**Calculated outward shift of the neighbours and maximum gap near the Fermi level, selenium vacancies**

This data set holds 10 selenium vacancies with their outward shift of the neighbours and maximum gap near the Fermi level, all calculated with PBE+D3(BJ) using GPAW.

| crystal | crystal structure | defect | mean outward shift of neighbours (Å) | max. gap near the Fermi level (eV) |
|---|---|---|---|---|
| Se | P3_221 | Se vacancy, cell of 26 atoms | -0.214 | 0.2 |
| SnSeS | P3m1 | Se vacancy, +0.8% biaxial strain in the (0001) plane, cell of 26 atoms | 0.213 | 0.3 |
| Ga3InSe4 | P3m1 | Se vacancy (site 4 of 4), cell of 31 atoms | -0.177 | 0.4 |
| GaIn3Se4 | P3m1 | Se vacancy (site 2 of 4), cell of 31 atoms | -0.276 | 0.4 |
| As2Se3 | C2/m | Se vacancy (site 3 of 3), cell of 29 atoms | -0.110 | 0.5 |
| W3MoSeS7 | P3m1 | Se vacancy, cell of 47 atoms | -0.049 | 0.5 |
| W3MoSe8 | Pmm2 | Se vacancy (site 3 of 4), cell of 23 atoms | -0.077 | 0.5 |
| Ga3InSe2S2 | P3m1 | Se vacancy (next to 3 In), cell of 31 atoms | -0.262 | 0.7 |
| Al4SeS3 | P3m1 | Se vacancy, cell of 31 atoms | -0.259 | 0.9 |
| SiSe2 | Ibam | Se vacancy, cell of 35 atoms | -0.053 | 1.4 |

At the two ends of the range of maximum gap near the Fermi level stood the Se vacancy in SiSe2 with 1.4 eV and the Se vacancy in Se with 0.2 eV. The table showed no evident trend linking the maximum gap near the Fermi level to the outward shift of the neighbours.